The table below gives calculated values of the transverse speed of sound and isotopically pure lattice thermal conductivity at 300 K for 10 crystals of space group R-3m. All calculations used PBEsol as implemented in VASP.

```
crystal,transverse speed of sound (km/s),"lattice thermal conductivity at 300 K, single isotopes (W/(m K))"
ScGaIn2N4,3.8,3.36
CuRhO2,2.5,67.83
YSc2InN4,4.5,9.43
K4BeP2,2.3,1.32
Mg3ZnO4,4.8,11.69
YTlS2,2.2,2.18
InCuO2,2.4,27.03
K4HgP2,1.8,1.19
RbLuS2,2.4,4.68
InTlS2,1.9,1.26
```

The transverse speed of sound ranges from 1.8 km/s for K4HgP2 to 4.8 km/s for Mg3ZnO4. With few exceptions, the transverse speed of sound is higher where the isotopically pure lattice thermal conductivity at 300 K is higher. For InCuO2 and ScGaIn2N4, the trend does not hold: the isotopically pure lattice thermal conductivity at 300 K is 27.03 W/(m K) for InCuO2 and 3.36 W/(m K) for ScGaIn2N4, whereas the transverse speed of sound is 2.4 km/s and 3.8 km/s, respectively, so the transverse speed of sound of InCuO2 is lower. A mean transverse speed of sound of 2.2 km/s is found for the 3 crystals that contain sulfur, and one of 3.2 km/s for all others.